# Calculated longitudinal speed of sound, maximum zone-centre phonon frequency without LO shift and volume per atom of crystals of space group P3m1

We report the calculated longitudinal speed of sound, maximum zone-centre phonon frequency without LO shift and volume per atom of 12 crystals of space group P3m1. All values come from MACE-MPA-0 runs in MACE 0.3.16.

| crystal | longitudinal speed of sound (km/s) | max. phonon at Γ, no LO shift (cm⁻¹) | volume per atom (Å³) |
|---|---|---|---|
| NiCuRu2 | 5.729 | 232 | 12.834 |
| CaTiSO2 | 6.707 | 574 | 14.167 |
| CoNiPtSi6 | 5.850 | 363 | 14.239 |
| ZrTaC | 4.633 | 437 | 15.125 |
| ZnBeCdS3 | 4.998 | 533 | 20.092 |
| AlGa5As5P | 5.059 | 340 | 23.205 |
| Zn2CdHgS4 | 4.062 | 308 | 23.333 |
| Zn2Cd2SeS3 | 4.221 | 306 | 24.030 |
| ZnHg3Se2S2 | 2.989 | 260 | 27.101 |
| Cd8TeSe3S4 | 3.493 | 264 | 28.961 |
| Cd2Hg2TeS3 | 3.144 | 256 | 29.251 |
| SiSn3Pb2 | 2.818 | 279 | 34.972 |

The highest longitudinal speed of sound belongs to CaTiSO2 (6.707 km/s), the lowest to SiSn3Pb2 (2.818 km/s). A higher longitudinal speed of sound mostly goes with a smaller volume per atom. Compared with ZrTaC, AlGa5As5P has a higher longitudinal speed of sound, 5.059 km/s against 4.633 km/s, and nevertheless a larger volume per atom, 23.205 Å³ against 15.125 Å³.

Not all of these crystals are known to be synthesisable, and calculations alone cannot settle the question. Some exist only on paper.